**Phonon-limited hole mobility at 300 K and phonon-limited electron mobility at 300 K across crystals that contain silver**

VASP 6.6.1 calculations with r2SCAN give the phonon-limited hole mobility at 300 K and phonon-limited electron mobility at 300 K of the 6 crystals that contain silver listed here. The mobility also draws on other calculations: HSE06 bands from VASP, and GGA electron–phonon couplings from Quantum ESPRESSO. Unlike the other columns, the mean atomic mass is fixed by the formula alone.

| crystal | structure | hole mobility at 300 K (cm²/(V s)) | mean atomic mass (u) | electron mobility at 300 K (cm²/(V s)) |
|---|---|---|---|---|
| AlAgS2 | R-3m | 34.8 | 49.7 | 214.61 |
| YAgS2 | P3m1 | 14.2 | 65.2 | 16.80 |
| AlAgTe2 | P-4m2 | 238.0 | 97.5 | 1067.33 |
| SrAg2Se2 | P-3m1 | 36.7 | 92.3 | 326.63 |
| GaAgO2 | R-3m | 27.3 | 52.4 | 252.31 |
| Ba2AgSb | Heusler | 234.9 | 126.1 | 475.99 |

- A higher phonon-limited electron mobility at 300 K tends to go with a higher phonon-limited hole mobility at 300 K.
- GaAgO2 and AlAgS2 run against this trend. The phonon-limited electron mobility at 300 K of GaAgO2 is higher (252.31 cm²/(V s) against 214.61 cm²/(V s)), but its phonon-limited hole mobility at 300 K is lower (27.3 cm²/(V s) against 34.8 cm²/(V s)).
- Among these crystals, AlAgTe2 shows the highest phonon-limited hole mobility at 300 K and YAgS2 the lowest, with 238.0 cm²/(V s) and 14.2 cm²/(V s).